Here are 8 crystals of two elements. We calculated their net spin moment per atom, degree of spin polarisation near the Fermi level and density of states near the Fermi level with WC, using SIESTA. One thing to know: the crystal structures came from an earlier relaxation with PBEsol. One column doesn't come from the calculations: the mean atomic mass. You get that from the formula.

```
crystal   structure  net moment per atom (μB)  degree of spin polarisation (%)  mean atomic mass (u)  DOS within 0.2 eV of the Fermi level (states/eV per atom)
Ni3Pd          Imm2                     0.577                            83.42                    71                                                        1.9
FeNi      CsCl type                     1.749                            81.13                    57                                                        1.5
CoNi           R-3m                     1.143                            70.62                    59                                                        1.1
Co3Rh         P-6m2                     1.385                            26.48                    70                                                        1.1
GaNi3    Cu3Au type                     0.163                            35.59                    61                                                        1.0
FeBi2        I4/mcm                     0.804                            62.62                   158                                                        0.9
Co3Mo      P6_3/mmc                     0.190                             1.06                    68                                                        0.8
MnNi      CsCl type                     2.172                            65.27                    57                                                        0.8
```

Now compare the degree of spin polarisation near the Fermi level with the density of states near the Fermi level. A higher degree of spin polarisation near the Fermi level mostly comes with a higher density of states near the Fermi level. The trend isn't perfect. Compare MnNi with Co3Rh. Degree of spin polarisation near the Fermi level: 65.27 % and 26.48 %. Density of states near the Fermi level: 0.8 states/eV per atom and 1.1 states/eV per atom. So MnNi has the higher degree of spin polarisation near the Fermi level, but its density of states near the Fermi level is lower. For the degree of spin polarisation near the Fermi level, the two ends are Ni3Pd at 83.42 % and Co3Mo at 1.06 %. Split the table. The 5 crystals that contain nickel have a mean degree of spin polarisation near the Fermi level of 67.21 %. The others have 30.05 %.